Here are 13 crystals of space group P-6m2 with their minimum direct gap, effective electron mass and lattice parameter a. The values come from SCAN calculations run in VASP.

<table>
<tr><th>crystal</th><th>minimum direct gap (eV)</th><th>electron mass (mₑ)</th><th>a (Å)</th></tr>
<tr><td>K2Be2SbAs</td><td>0.98</td><td>0.47</td><td>4.056</td></tr>
<tr><td>Pb4Se3S</td><td>1.33</td><td>0.26</td><td>5.109</td></tr>
<tr><td>Na2Be2SbAs</td><td>1.41</td><td>0.46</td><td>3.992</td></tr>
<tr><td>Li2Be2SbAs</td><td>1.73</td><td>0.25</td><td>3.939</td></tr>
<tr><td>KCdHCO3</td><td>1.89</td><td>0.36</td><td>5.282</td></tr>
<tr><td>KCdCClO3</td><td>2.09</td><td>0.36</td><td>5.091</td></tr>
<tr><td>KCdCO3F</td><td>2.55</td><td>0.43</td><td>5.036</td></tr>
<tr><td>Ba3SeS2</td><td>2.60</td><td>0.64</td><td>4.506</td></tr>
<tr><td>Mg3SeS2</td><td>2.95</td><td>0.53</td><td>3.699</td></tr>
<tr><td>Ca3SeS2</td><td>3.00</td><td>0.61</td><td>4.033</td></tr>
<tr><td>La2AlBiO6</td><td>3.05</td><td>3.09</td><td>3.871</td></tr>
<tr><td>Sc2AlInO6</td><td>3.25</td><td>0.59</td><td>3.385</td></tr>
<tr><td>LuSc2AlO6</td><td>4.05</td><td>0.59</td><td>3.421</td></tr>
</table>

Crystals with a larger minimum direct gap mostly have a larger effective electron mass as well, though not in every case. KCdHCO3 and K2Be2SbAs go against this. KCdHCO3 has the larger minimum direct gap of the two (1.89 eV against 0.98 eV), yet its effective electron mass is smaller: 0.36 mₑ against 0.47 mₑ. La2AlBiO6 has the largest effective electron mass in the table at 3.09 mₑ, and Li2Be2SbAs the smallest at 0.25 mₑ.